Summary of maximum gap near the Fermi level, distance to the site's neighbours and change in volume per atom for point defects in crystals that contain tin

The table below gives the calculated maximum gap near the Fermi level, distance to the site's neighbours and change in volume per atom of 14 point defects in crystals that contain tin, obtained with r2SCAN in the unnamed code.

\begin{tabular}{lrrrrr}
\hline
crystal & crystal structure & defect & max. gap near the Fermi level (eV) & mean distance to neighbours (Å) & change in volume (\%) \\
\hline
Si3Sn & P-4m2 & Ga-doped, +1.6\% biaxial strain in the (001) plane, cell of 32 atoms & 0.563 & 2.4672 & 0.20 \\
SnTe & rock salt & 6.25\% S & 0.204 & 3.1305 & 0.53 \\
ScAuSn & half-Heusler & 6.25\% Y & 0.224 & 2.8794 & 0.72 \\
MgSnO3 & R-3 & 12.5\% Al & 3.532 & 1.9434 & -1.75 \\
SnO2 & P4\_2/mnm & Se-doped, cell of 24 atoms & 0.834 & 2.4552 & 6.04 \\
SnSiO4 & Cmmm & In-doped, cell of 48 atoms & 3.035 & 2.0979 & 0.75 \\
Cu2ZnSnSe4 & I-42m & Au-doped, cell of 32 atoms & 0.346 & 2.5768 & 1.50 \\
SnS2 & Fd-3m & 25\% Mg & 1.403 & 2.6074 & -0.74 \\
Si2Ge3Sn & I-4m2 & P-doped, +1\% biaxial strain in the (001) plane, cell of 30 atoms & 0.352 & 2.4855 & -0.51 \\
ZrPdSn & half-Heusler & In-doped, cell of 24 atoms & 0.552 & 2.7721 & 0.24 \\
Ca2SnO4 & Pbam & H-doped, cell of 56 atoms & 3.533 & 2.0115 & 0.60 \\
CoCu2SnS4 & I-42m & Fe-doped, cell of 32 atoms & 0.249 & 2.3028 & 0.41 \\
Si3SnO8 & Immm & 8.33\% Ga & 4.409 & 1.9509 & 1.78 \\
NaSnP & P6\_3mc & Bi-doped, cell of 24 atoms & 0.544 & 2.6769 & 1.68 \\
\hline
\end{tabular}

Si3SnO8 with 8.33% Ga has the largest maximum gap near the Fermi level in the table (4.409 eV), and SnTe with 6.25% S the smallest maximum gap near the Fermi level (0.204 eV). On the whole, the distance to the site's neighbours is smaller where the maximum gap near the Fermi level is larger. Not every pair fits. SnS2 with 25% Mg has a maximum gap near the Fermi level of 1.403 eV and Fe-doped CoCu2SnS4 one of 0.249 eV, yet the distance to the site's neighbours of SnS2 with 25% Mg (2.6074 Å) is larger than that of Fe-doped CoCu2SnS4 (2.3028 Å). Of the crystals listed, 5 contain oxygen. Their mean maximum gap near the Fermi level is 3.069 eV, compared with 0.493 eV for the rest.